**Table of surface energy and mean nearest-neighbour distance for films that contain indium**

The following table gathers 13 films that contain indium, together with their surface energy and mean nearest-neighbour distance as calculated at the PET-OMat-S+D3(BJ) level in UPET.

```
crystal             crystal structure    film  surface energy (J/m²)  mean nearest-neighbour distance (Å)
Al2Ga2InP5(11-20)                 R3m   7.8 Å                    1.0                                 2.36
In2O3(10-11)                     R-3c   6.9 Å                    1.1                                 2.12
Al2Ga2InSb5(11-20)                R3m   8.8 Å                    0.6                                 2.68
Al2In3SbP4(010)                    Cm   6.2 Å                    0.8                                 2.46
GaIn2SbAs2(010)                  Imm2  12.9 Å                    0.7                                 2.57
AlGaInSb3(010)                   Imm2   4.4 Å                    0.6                                 2.67
GaInSb2(11-20)                    R3m   8.9 Å                    0.6                                 2.71
GaInSbAs(11-20)                   R3m   4.3 Å                    0.6                                 2.54
In4AsP2N(11-20)                   R3m  10.2 Å                    0.6                                 2.41
InN(10-10)                   wurtzite  12.4 Å                    1.5                                 2.13
Y2Sc2InN5(100)                   C2/m   4.7 Å                    3.0                                 2.11
AlInSe3(11-20)                    R3c  13.3 Å                    0.5                                 2.50
Sc2Al3InN6(10-10)                P31m   9.8 Å                    1.7                                 1.92
```

Of all the crystals here, Y2Sc2InN5(100) has the highest surface energy (3.0 J/m²), while AlInSe3(11-20) has the lowest (0.5 J/m²). There is a general tendency in the table for the surface energy to decrease as the mean nearest-neighbour distance increases. Contrary to this tendency, Al2Ga2InSb5(11-20) has a larger mean nearest-neighbour distance than AlInSe3(11-20) (2.68 Å against 2.50 Å), while its surface energy is higher (0.6 J/m² against 0.5 J/m²). Another counterexample is found in GaIn2SbAs2(010) and In4AsP2N(11-20), since GaIn2SbAs2(010) has the larger mean nearest-neighbour distance of the two (2.57 Å, compared with 2.41 Å for In4AsP2N(11-20)) and yet its surface energy, 0.7 J/m², is higher than the 0.6 J/m² of In4AsP2N(11-20). Although the mean nearest-neighbour distance of In2O3(10-11) (2.12 Å) is close to that of Y2Sc2InN5(100) (2.11 Å), the surface energy is 1.1 J/m² for In2O3(10-11) and 3.0 J/m² for Y2Sc2InN5(100). The 4 crystals that contain nitrogen have a mean surface energy of 1.7 J/m², while the others average 0.7 J/m².